We calculated the elastic constant C13 and density of 7 crystals of space group R3m that contain selenium with PBEsol in Quantum ESPRESSO. The table collects the results.

```
crystal	C13 (GPa)	density (g/cm³)
Zn3BeSeS3	47	4.228
MgZnSe2	36	4.255
MgCdSe2	35	4.500
AlCdSbSe	32	4.966
ZnBeTeSe	33	5.263
Cd4Te2SeS	34	5.591
GaHgSbSe	32	6.840
```

The density of Zn3BeSeS3 (4.228 g/cm³) is close to that of MgZnSe2 (4.255 g/cm³), whereas their elastic constant C13 differs clearly, at 47 GPa and 36 GPa. The crystals with a higher density mostly have a lower elastic constant C13.

Cd4Te2SeS runs against this tendency: its density is higher than that of AlCdSbSe (5.591 g/cm³ vs. 4.966 g/cm³), but its elastic constant C13 is higher (34 GPa vs. 32 GPa). Averaged over the 3 crystals that contain zinc, the elastic constant C13 is 39 GPa. The remaining crystals average 33 GPa.